Table of Poisson's ratio, maximum zone-centre phonon frequency without LO shift and Debye temperature for crystals that contain mercury

The data cover 13 crystals that contain mercury. For each one the table gives the Poisson's ratio, maximum zone-centre phonon frequency without LO shift and Debye temperature. We calculated them with PBEsol, using the unnamed code.

\begin{tabular}{lrrrr}
\hline
crystal & structure & Poisson's ratio & max. phonon at Γ, no LO shift (cm⁻¹) & elastic Debye temperature (K) \\
\hline
MgHgS2 & Cm & 0.369 & 346.4 & 212.5 \\
Zn3HgSeS3 & R3m & 0.332 & 301.4 & 263.5 \\
Ag2HgGeSe4 & I-42m & 0.381 & 258.9 & 170.8 \\
Hg2GeSnAs4 & I-4 & 0.305 & 246.1 & 215.7 \\
Hg2SnS3 & P-3m1 & 0.367 & 206.7 & 199.6 \\
Mg3Hg3Te4Se2 & P3m1 & 0.356 & 279.7 & 158.3 \\
ZnHgS2 & P3m1 & 0.349 & 332.8 & 226.7 \\
Hg5TeSeS3 & R3m & 0.378 & 267.7 & 149.0 \\
ZnHgSe2 & Cm & 0.347 & 208.5 & 189.6 \\
ZnHgSe2 & Pna2\_1 & 0.346 & 216.4 & 191.8 \\
Ag2HgSiTe4 & I-42m & 0.363 & 339.2 & 160.8 \\
ZnCdHg4S6 & Cm & 0.370 & 299.3 & 188.7 \\
Hg3PbTe4 & P-43m & 0.447 & 120.4 & 75.7 \\
\hline
\end{tabular}

Among these crystals, the Poisson's ratio of Hg3PbTe4 is highest, at 0.447. The Poisson's ratio of Hg2GeSnAs4 is lowest, at 0.305. As a rule of thumb, a higher Poisson's ratio comes with a lower Debye temperature in this table. Some crystals do not follow it.

One exception is MgHgS2. It has a higher Poisson's ratio than Mg3Hg3Te4Se2 (0.369 against 0.356), but its Debye temperature is higher (212.5 K against 158.3 K). This also happens for Hg2SnS3 and ZnHgSe2 (Cm). Hg2SnS3 has a higher Poisson's ratio than ZnHgSe2 (Cm) (0.367 vs. 0.347). Its Debye temperature is still higher than that of ZnHgSe2 (Cm) (199.6 K vs. 189.6 K). Of the crystals listed, 4 contain tellurium. On average their Poisson's ratio is 0.386. The other crystals average 0.352.